## Calculated volume per atom and band gap of crystals of space group P4/nmm

The table below lists the volume per atom and band gap of 9 crystals of space group P4/nmm, all calculated with rVV10 in the unnamed code.

```
crystal	volume per atom (Å³)	band gap (eV)
ZnHgSn2Se4	28.2	0.000
FeTe	22.3	0.000
ZnHgSn2O4	16.5	0.000
SnPbBr4	31.2	1.072
FeS	16.4	0.000
SnPbF4	16.4	3.309
MgSnS2	26.8	0.541
CdPbPF	20.9	0.638
ZnHgSn2S4	25.2	0.000
```

No clear connection between the volume per atom and the band gap can be seen among these crystals. A similar volume per atom does not guarantee a similar band gap. For ZnHgSn2O4 the two values are 16.5 Å³ and 0.000 eV, and for SnPbF4 they are 16.4 Å³ and 3.309 eV.

Whether all of these crystals can be prepared is not something calculations of this kind can show. Some of them have so far been described only in theory.